### Minimum direct gaps for a set of crystals that contain silver

This section reports the minimum direct gaps of 8 crystals that contain silver. The values were computed at the revPBE+D3(BJ) level using GPAW 26.7.0. The geometries used here come from an earlier relaxation with PBE. The mean atomic mass is determined by the formula and does not depend on the calculations.

| crystal | structure | minimum direct gap (eV) | mean atomic mass (u) |
|---|---|---|---|
| Ba2AgSb | Heusler | 0.612 | 126.07 |
| AlAgTe2 | I-42d | 1.110 | 97.51 |
| AlAgTeSe | Cc | 1.103 | 85.36 |
| LuAgPF | R3m | 0.719 | 83.20 |
| AlAgSe2 | I-42d | 1.206 | 73.20 |
| Li2AgSb | Cmcm | 0.230 | 60.88 |
| AlAgS2 | I-42d | 1.966 | 49.74 |
| Li6AgBiO6 | R-3m | 0.681 | 32.46 |

Knowing the mean atomic mass of a crystal in this table says little about its minimum direct gap. The 4 crystals that contain aluminium have a mean minimum direct gap of 1.346 eV. For the others, the mean is 0.560 eV.